Calculated formation energy, density of states near the Fermi level, density and volume per atom of crystals of two elements

The table below gives the formation energy, density of states near the Fermi level, density and volume per atom of 12 crystals of two elements. All values were obtained from PBEsol calculations carried out in VASP 6.6.1.

```
crystal	structure	formation energy (eV/atom)	DOS within 0.2 eV of the Fermi level (states/eV per atom)	density (g/cm³)	volume per atom (Å³)
CoAg	CsCl type	0.553	1.1	10.18	13.61
Ta3Cd2	P4/mbm	0.671	0.8	13.68	18.63
TiAl2	fluorite	0.276	0.6	2.91	19.36
ZrGa	Pnma	-0.683	0.6	7.11	18.79
Hf6O	P-31m	-0.853	0.5	13.68	18.85
IrPb	P6/mmm	0.318	0.4	15.72	21.10
Sb3Se2	P-42_1m	0.060	0.4	6.06	28.70
AgSn	CsCl type	0.070	0.4	8.85	21.26
Al7Pt	Pmmm	-0.241	0.3	5.14	15.50
Si7Pb3	I-4m2	0.211	0.3	5.39	25.20
K2Au3	Immm	-0.256	0.2	8.41	26.42
Ge5Sn3	Pmm2	0.036	0.1	5.52	27.07
```

At 28.70 Å³, the volume per atom of Sb3Se2 is the largest in the set. The smallest value, 13.61 Å³, belongs to CoAg. A larger volume per atom is, on the whole, accompanied by a lower density of states near the Fermi level. The comparison of TiAl2 with Al7Pt runs counter to this trend. Although TiAl2 has the larger volume per atom of the two (19.36 Å³ against 15.50 Å³), its density of states near the Fermi level is higher (0.6 states/eV per atom against 0.3 states/eV per atom).